Calculated volume per atom and net spin moment per atom of crystals that contain gallium

The table below holds the volume per atom and net spin moment per atom of 7 crystals that contain gallium, obtained from optB86b-vdW calculations performed in VASP.

| crystal | structure | volume per atom (Å³) | net moment per atom (μB) |
|---|---|---|---|
| MnGaPt | P6_3/mmc | 14.499 | 1.140 |
| MnGaPd2 | Heusler | 14.449 | 1.027 |
| Mn3GaCo3Pb | P4mm | 13.306 | 1.612 |
| Mn3GaCo3Sn | P4mm | 12.555 | 1.330 |
| Cr2GaCo | Heusler | 12.353 | 1.353 |
| Mn3GaCo3Ge | P4mm | 11.669 | 1.197 |
| Mn3GaCo3Si | P4mm | 11.239 | 1.086 |

With 1.612 μB, Mn3GaCo3Pb shows the largest net spin moment per atom. MnGaPd2 shows the smallest, with 1.027 μB. The net spin moment per atom varies without a discernible dependence on the volume per atom. Along the series Mn3GaCo3Si 1.086 μB, Mn3GaCo3Ge 1.197 μB, Mn3GaCo3Sn 1.330 μB, Mn3GaCo3Pb 1.612 μB, where one element moves down its group, the net spin moment per atom rises at each step.